# Crystals that contain sulfur: calculated elastic constant C33, transverse speed of sound, density and shear modulus

Below are the calculated elastic constant C33, transverse speed of sound, density and shear modulus of 10 crystals that contain sulfur. All values come from Stillinger-Weber calculations in LAMMPS.

| crystal | structure | C33 (GPa) | transverse speed of sound (km/s) | density (g/cm³) | shear modulus (GPa) |
|---|---|---|---|---|---|
| CdZnS2 | I-42d | 108 | 2.7 | 4.521 | 34.0 |
| Zn3Cd5SeS7 | P3m1 | 131 | 2.8 | 4.763 | 38.4 |
| CdS | wurtzite | 123 | 2.9 | 4.830 | 41.7 |
| Zn5TeSe2S2 | I-4m2 | 106 | 2.5 | 4.914 | 30.5 |
| ZnCd3SeS3 | P3m1 | 126 | 2.8 | 4.931 | 39.9 |
| Cd4HgS5 | R3m | 120 | 2.6 | 5.407 | 37.6 |
| Cd5HgSeS5 | P31m | 115 | 2.6 | 5.472 | 36.6 |
| Cd3HgSe3S | R3m | 102 | 2.2 | 6.191 | 29.8 |
| Cd3Hg3SeS5 | P3m1 | 110 | 2.2 | 6.409 | 30.4 |
| Hg4TeSeS2 | P3m1 | 88 | 1.5 | 8.032 | 18.0 |

Of the crystals listed, CdS has the highest shear modulus (41.7 GPa) and Hg4TeSeS2 the lowest (18.0 GPa). In general, the transverse speed of sound is higher where the shear modulus is higher. Cd4HgS5 does not follow this tendency: its shear modulus is higher than that of CdZnS2 (37.6 GPa compared with 34.0 GPa), yet its transverse speed of sound is lower (2.6 km/s compared with 2.7 km/s). The 5 crystals that contain mercury have a mean shear modulus of 30.5 GPa. For the others, the mean is 36.9 GPa.